### Band gap and minimum optical phonon frequency of crystals of space group I4/mmm

Each row holds one of 8 crystals of space group I4/mmm, with its band gap and minimum optical phonon frequency as calculated by r2SCAN in VASP 6.6.1.

```
crystal	band gap (eV)	min. optical phonon at Γ (cm⁻¹)
AlIn4N5	0.71	-263.0
BaAg2Se2	1.17	47.5
Sc3AlN4	0.77	-92.8
Sr2MoO4	0.00	106.9
Sr2HfO4	4.29	74.9
TaGe2	0.00	163.1
Zr2N2O	2.04	168.2
TaAl3	0.00	164.3
```

For the 3 crystals that contain oxygen, the band gap averages 2.11 eV, compared with 0.53 eV for the rest. The band gap and the minimum optical phonon frequency show no clear relation in this table. When the phonon table shows a negative frequency, the calculation has found an imaginary mode, so the structure is not stable in its present form.